The Poisson's ratio and estimated Vickers hardness of crystals that contain indium

Here we collect 11 crystals that contain indium and list their Poisson's ratio and estimated Vickers hardness. All values were calculated with PET-OMAD-S+D3(BJ), using UPET.

| crystal | structure | Poisson's ratio | estimated Vickers hardness (GPa) |
|---|---|---|---|
| AlIn2Sb3 | P3m1 | 0.298 | 3.4 |
| Al2GaIn2As5 | R3m | 0.300 | 4.5 |
| GaInSb2 | F-43m | 0.298 | 3.5 |
| AlIn3N4 | Pmm2 | 0.325 | 9.1 |
| AlIn3Sb4 | Pmm2 | 0.308 | 3.3 |
| Al3Ga2InAs3P3 | Cm | 0.292 | 5.5 |
| AlGaInAs3 | Imm2 | 0.301 | 4.6 |
| AlIn3P4 | Pmm2 | 0.311 | 4.9 |
| AlIn3As4 | Pmm2 | 0.312 | 4.0 |
| Al5In3As4P4 | P1 | 0.306 | 5.0 |
| In6SbAs2P3 | P31m | 0.323 | 3.7 |

If we sort the table by estimated Vickers hardness, AlIn3N4 comes out on top with 9.1 GPa and AlIn3Sb4 at the bottom with 3.3 GPa. If you look for a link between Poisson's ratio and estimated Vickers hardness in these data, you will not find a clear one.